Calculations with PBEsol in Quantum ESPRESSO 7.5 provided the band gap, surface energy and ionisation energy for the 9 films that contain silver in the following table.

| crystal | crystal structure | film | band gap (eV) | surface energy (J/m²) | ionisation energy (eV) |
|---|---|---|---|---|---|
| Ag2S(100) | Cmcm | 7.0 Å | 0.8 | 0.47 | 5.015 |
| Li2AgF6(100) | P4_2/mnm | 9.5 Å | 0.3 | 0.30 | 8.803 |
| AgBiPI(11-20) | R3m | 4.1 Å | 0.7 | 0.33 | 4.557 |
| InAgSeS(11-20) | R3m | 3.8 Å | 2.5 | 0.22 | 6.114 |
| Ag2O(111) | Pn-3m | 10.9 Å | 0.4 | 0.60 | 5.037 |
| RhAgO2(10-10) | P6_3/mmc | 5.3 Å | 0.2 | 1.12 | 4.810 |
| AgPS3(010) | C2/m | 6.7 Å | 1.8 | 0.20 | 5.746 |
| AgGaS2(110) | I-42d | 16.0 Å | 1.4 | 0.43 | 5.890 |
| BaHfAg2O4(010) | C2/m | 5.1 Å | 1.1 | 0.76 | 4.042 |

On the whole, the ionisation energy runs against the surface energy, with a higher surface energy usually accompanied by a lower ionisation energy. This does not hold for Ag2O(111) and AgBiPI(11-20). The surface energy of Ag2O(111) is higher (0.60 J/m² against 0.33 J/m²), while its ionisation energy is higher (5.037 eV against 4.557 eV). In the data for Li2AgF6(100) and AgPS3(010), too, the tendency does not hold. The surface energy is higher for Li2AgF6(100) (0.30 J/m²) than for AgPS3(010) (0.20 J/m²), yet the ionisation energy of Li2AgF6(100) is higher, with 8.803 eV against 5.746 eV. Of all entries, Li2AgF6(100) has the highest ionisation energy (8.803 eV) and BaHfAg2O4(010) the lowest (4.042 eV).